# Point defects in crystals that contain sodium compared by outward shift of the neighbours, maximum shift of a host atom and defect formation energy

For 11 point defects in crystals that contain sodium, the outward shift of the neighbours, maximum shift of a host atom and defect formation energy were calculated with PBE in GPAW 26.7.0. The results are listed in the table below.

<table>
<tr><th>crystal</th><th>crystal structure</th><th>defect</th><th>mean outward shift of neighbours (Å)</th><th>max. shift of a host atom (Å)</th><th>defect formation energy (eV)</th></tr>
<tr><td>KNaLi2Se2</td><td>P4mm</td><td>Na-on-K antisite, cell of 24 atoms</td><td>-0.044</td><td>0.1</td><td>0.142</td></tr>
<tr><td>NaBr</td><td>R-3m</td><td>Br vacancy, +1.5% biaxial strain in the (111) plane, cell of 31 atoms</td><td>0.057</td><td>0.1</td><td>4.176</td></tr>
<tr><td>Na2BrCl</td><td>R-3m</td><td>Cl vacancy, cell of 27 atoms</td><td>0.025</td><td>0.0</td><td>4.438</td></tr>
<tr><td>NaAlO2</td><td>R-3m</td><td>Al vacancy, +1.2% biaxial strain in the (0001) plane, cell of 27 atoms</td><td>0.185</td><td>0.2</td><td>11.225</td></tr>
<tr><td>Na3BrCl2</td><td>P-6m2</td><td>Cl-on-Br antisite, cell of 24 atoms</td><td>-0.062</td><td>0.1</td><td>-0.393</td></tr>
<tr><td>NaLiC2</td><td>C2</td><td>C vacancy (site 3 of 3), cell of 23 atoms</td><td>-0.213</td><td>0.6</td><td>3.524</td></tr>
<tr><td>NaLiS2</td><td>P3m1</td><td>S-on-Li antisite (site 2 of 4), cell of 48 atoms</td><td>0.182</td><td>0.3</td><td>3.711</td></tr>
<tr><td>NaLiBrCl</td><td>R3m</td><td>Br vacancy, cell of 27 atoms</td><td>-0.018</td><td>0.2</td><td>4.028</td></tr>
<tr><td>KNaTe</td><td>Pnma</td><td>Te vacancy, cell of 23 atoms</td><td>-0.011</td><td>0.1</td><td>3.708</td></tr>
<tr><td>K2NaCl3</td><td>P-3m1</td><td>K vacancy, cell of 23 atoms</td><td>0.108</td><td>0.1</td><td>5.096</td></tr>
<tr><td>KNaCl2</td><td>R-3m</td><td>K vacancy, cell of 27 atoms</td><td>0.123</td><td>0.1</td><td>4.963</td></tr>
</table>

No crystal in the table exceeds the defect formation energy of the Al vacancy in NaAlO2, which is 11.225 eV, and none falls below that of the Cl-on-Br antisite in Na3BrCl2, which is -0.393 eV. With some exceptions, the crystals with higher defect formation energies are also those with larger outward shifts of the neighbours. The Cl vacancy in Na2BrCl and the S-on-Li antisite in NaLiS2 run against this tendency. Although the defect formation energy of the Cl vacancy in Na2BrCl is higher, 4.438 eV as against 3.711 eV, its outward shift of the neighbours (0.025 Å) is smaller than that of the S-on-Li antisite in NaLiS2 (0.182 Å). The defect formation energy hardly differs between the S-on-Li antisite in NaLiS2 and the Te vacancy in KNaTe, 3.711 eV against 3.708 eV, whereas the outward shift of the neighbours differs clearly, 0.182 Å against -0.011 Å. All defects considered are neutral. Their energies are given for atoms exchanged with the pure elements.